The volume per atom and density of crystals of space group P3m1, as calculated

Here are 11 crystals of space group P3m1 with their volume per atom and density, calculated with WC using GPAW. Unlike the other columns, the mean atomic mass is simply worked out from the formula.

```
crystal      mean atomic mass (u)  volume per atom (Å³)  density (g/cm³)
CdHgSeS                       106                  26.9              6.6
Al2GaSb3                       81                  28.9              4.7
MgZnCdSe3                      73                  25.5              4.8
Zn3Cd3Se2S4                    68                  22.9              4.9
GaInN2                         53                  13.6              6.5
Si3Sn                          51                  23.3              3.6
SiGe                           50                  21.4              3.9
AlAgS2                         50                  18.0              4.6
CaBeSeS                        40                  22.6              2.9
Si3Ge                          39                  20.7              3.1
SiC                            20                  10.5              3.2
```

There is a tendency for a higher mean atomic mass to come with a larger volume per atom. Compare GaInN2 with CaBeSeS. The mean atomic mass of GaInN2 is higher (53 u against 40 u), and still its volume per atom of 13.6 Å³ is smaller than that of CaBeSeS, which is 22.6 Å³. Al2GaSb3 has the largest volume per atom in the table, at 28.9 Å³, and SiC the smallest, at 10.5 Å³. A mean volume per atom of 25.1 Å³ holds for the 3 crystals that contain cadmium, compared with 19.9 Å³ for the others.